### Density, mean nearest-neighbour distance and formation energy for a set of crystals of two elements

With MACE-MPA-0 in MACE 0.3.16, the density, mean nearest-neighbour distance and formation energy were calculated for 6 crystals of two elements. The table collects the results. Mean atomic masses are derived from the formulas and do not come from the calculations.

| crystal | structure | density (g/cm³) | mean nearest-neighbour distance (Å) | mean atomic mass (u) | formation energy (eV/atom) |
|---|---|---|---|---|---|
| Nb2O5 | Pbam | 3.559 | 1.877 | 37.97 | −2.66 |
| Al5W | P6_322 | 5.840 | 2.735 | 53.12 | −0.15 |
| GeSn | C2/m | 6.700 | 2.767 | 95.67 | 0.13 |
| CoNi3 | P6_3/mmc | 8.928 | 2.483 | 58.75 | 0.01 |
| Ag3Pd | P-6m2 | 10.344 | 2.870 | 107.51 | −0.03 |
| TaCr2 | cubic Laves | 11.348 | 2.593 | 94.98 | −0.13 |

On the whole, mean nearest-neighbour distance follows mean atomic mass: where the mean atomic mass is higher, the mean nearest-neighbour distance tends to be larger. One exception is CoNi3: its mean atomic mass is higher than that of Al5W (58.75 u against 53.12 u), yet its mean nearest-neighbour distance is smaller, at 2.483 Å against 2.735 Å. Of all entries, Ag3Pd has the largest mean nearest-neighbour distance (2.870 Å) and Nb2O5 the smallest (1.877 Å).